For 16 crystals that contain germanium, the effective electron mass and band gap listed here were obtained from calculations with rSCAN, carried out in GPAW. Before these calculations, the structures were relaxed with a different method, r2SCAN. The column of mean atomic mass is derived from the chemical formulae rather than from the calculations.

| crystal | structure | electron mass (mₑ) | mean atomic mass (u) | band gap (eV) |
|---|---|---|---|---|
| Si3Ge3N8 | P-6 | 0.367 | 29.59 | 3.8 |
| Si2GeSnO8 | Imm2 | 0.328 | 31.29 | 3.4 |
| ZrSiGeO6 | P2 | 0.690 | 31.99 | 5.2 |
| GeO2 | P6_222 | 0.389 | 34.88 | 3.9 |
| Y2SiGeO7 | Cm | 0.487 | 35.50 | 5.1 |
| HfSiGeO6 | P2 | 0.609 | 41.69 | 5.1 |
| Na3AgGe2S6 | P1 | 0.372 | 42.87 | 1.9 |
| Ge3Sn3N8 | P-6 | 0.177 | 49.01 | 1.2 |
| NaAgGeS3 | P2_1 | 0.313 | 49.95 | 1.8 |
| Al2GeSe | I-42d | 0.336 | 51.39 | 1.5 |
| ZnCuAgGeS4 | I-4 | 0.159 | 54.71 | 0.7 |
| NaAg3Ge2S6 | P1 | 0.235 | 57.02 | 1.3 |
| Hf3Ge3N8 | P-6 | 0.331 | 61.82 | 2.0 |
| GeSnSeS | R3m | 0.277 | 75.59 | 0.4 |
| KGeI3 | R3m | 0.406 | 98.49 | 1.3 |
| CsGeI3 | R3m | 0.265 | 117.25 | 1.1 |

The band gap generally increases with the effective electron mass. Where the effective electron mass is larger, the band gap is for the most part larger too. The tendency does not hold for KGeI3 and Si2GeSnO8. With an effective electron mass of 0.406 mₑ, KGeI3 lies above Si2GeSnO8 at 0.328 mₑ, yet the band gap of KGeI3 is smaller, with 1.3 eV against 3.4 eV.

A further exception is found in GeSnSeS and Ge3Sn3N8: GeSnSeS has the larger effective electron mass (0.277 mₑ against 0.177 mₑ), yet its band gap (0.4 eV) is smaller than that of Ge3Sn3N8 (1.2 eV). The effective electron mass ranges from 0.159 mₑ for ZnCuAgGeS4 to 0.690 mₑ for ZrSiGeO6. The mean effective electron mass is 0.501 mₑ for the 5 crystals that contain oxygen, as against 0.294 mₑ for the rest of the table.